Here are the minimum direct gap, transverse speed of sound and longitudinal speed of sound for 6 crystals of two elements. All values were calculated with WC, using Quantum ESPRESSO.

```
crystal    structure  minimum direct gap (eV)  transverse speed of sound (km/s)  longitudinal speed of sound (km/s)
PbSe       rock salt                     0.16                             1.905                                3.37
SiO2          P3_121                     6.03                             3.874                                5.60
CsCl       rock salt                     5.05                             1.387                                2.58
KCl        rock salt                     5.15                             2.185                                3.86
GaN        rock salt                     2.66                             4.552                                7.67
ZnSe     zinc blende                     1.19                             2.305                                4.41
```

There is no exception here: the crystals follow the same order in longitudinal speed of sound as in transverse speed of sound. GaN has the highest transverse speed of sound in the table, 4.552 km/s, and CsCl the lowest, 1.387 km/s.